Below you will find volume per atom and density of states near the Fermi level of 7 crystals that contain nickel. The numbers come from PBEsol calculations run in VASP 6.6.1. The average atomic mass needs no calculation of this kind, since the formula fixes it.

| crystal | structure | volume per atom (Å³) | mean atomic mass (u) | DOS within 0.2 eV of the Fermi level (states/eV per atom) |
|---|---|---|---|---|
| FeCo2NiS6 | R3 | 13.560 | 42.48 | 0.4 |
| MnFe2Ni2Pt3 | Pmm2 | 12.836 | 108.66 | 1.0 |
| Ni3PtSi2Ge2 | Pm | 13.269 | 71.57 | 0.3 |
| Fe2CoNi2Pt3 | Pmm2 | 12.578 | 109.16 | 0.7 |
| TiAl3Ni3W | R3m | 13.120 | 61.09 | 0.5 |
| GdNi2Si3 | P6/mmm | 13.988 | 59.82 | 0.5 |
| CoNiMoSi6 | I4mm | 13.614 | 42.45 | 0.3 |

In most cases a higher mean atomic mass goes along with a smaller volume per atom. Compare Ni3PtSi2Ge2 with TiAl3Ni3W: Ni3PtSi2Ge2 has the higher mean atomic mass, 71.57 u against 61.09 u, and still its volume per atom is larger, 13.269 Å³ against 13.120 Å³. GdNi2Si3 comes out on top for volume per atom with 13.988 Å³, while Fe2CoNi2Pt3 sits at the bottom with 12.578 Å³.